For 9 crystals of space group Cm, the table gives the minimum direct gaps as calculated with LDA in GPAW 26.7.0. We relax the crystal structures with PBEsol before these calculations. The formula gives the mean atomic mass, so no calculation enters it.

| crystal | mean atomic mass (u) | minimum direct gap (eV) |
|---|---|---|
| Ge2TeS | 76.23 | 0.453 |
| Ge4SnTe5 | 104.72 | 0.355 |
| Zn3SnO4 | 47.36 | 1.493 |
| Al3GaO6 | 24.67 | 3.316 |
| Mg2Al3GaO8 | 23.38 | 3.384 |
| Al2GaN3 | 27.62 | 3.379 |
| AlGa4As4P | 63.65 | 0.868 |
| ZnPbS2 | 84.17 | 1.409 |
| Be3CdTe4 | 81.23 | 1.748 |

Mg2Al3GaO8 shows the largest minimum direct gap in the table, at 3.384 eV, while Ge4SnTe5 has the smallest, at 0.355 eV. Most crystals that have a larger minimum direct gap show a lower mean atomic mass.

The tendency does not hold for ZnPbS2 and Ge2TeS. With 1.409 eV against 0.453 eV, ZnPbS2 has the larger minimum direct gap, yet its mean atomic mass (84.17 u) is higher than that of Ge2TeS (76.23 u). A mean minimum direct gap of 2.737 eV holds for the 4 crystals that contain gallium, against 1.092 eV for the remaining ones.